Calculations with rSCAN in GPAW 26.7.0 give the minimum direct gap and effective electron mass for each of the 10 crystals of three elements in the table. These calculations use structures that had already been relaxed with r2SCAN.

```
crystal,structure,minimum direct gap (eV),electron mass (mₑ)
Ba3WO6,R-3,3.387,1.0
Ag3SBr,R3,1.304,0.2
Ga5As3P2,Imm2,1.441,0.1
TaSbO5,Pmc2_1,2.796,0.5
Al6As5P,Pm,1.766,0.3
Ga2CdSe4,I-4,1.925,0.2
Ca3WO6,R-3,3.756,1.7
Ge3Sn3N8,P-6,1.170,0.2
Sr3WO6,R-3,3.642,1.4
Ag3SI,R3,1.386,0.2
```

With 1.7 mₑ, the effective electron mass of Ca3WO6 is the largest in the table. The effective electron mass of Ga5As3P2, 0.1 mₑ, is the smallest. There is a general trend in the table. When the minimum direct gap is larger, the effective electron mass is in most cases larger as well. Not every pair follows the tendency. Ga5As3P2 has the larger minimum direct gap (1.441 eV, compared with 1.170 eV for Ge3Sn3N8), yet its effective electron mass is smaller (0.1 mₑ, compared with 0.2 mₑ). Consider Ca3WO6 1.7 mₑ, Sr3WO6 1.4 mₑ, Ba3WO6 1.0 mₑ. Replacing one element with the next one down its group lowers the effective electron mass at every step.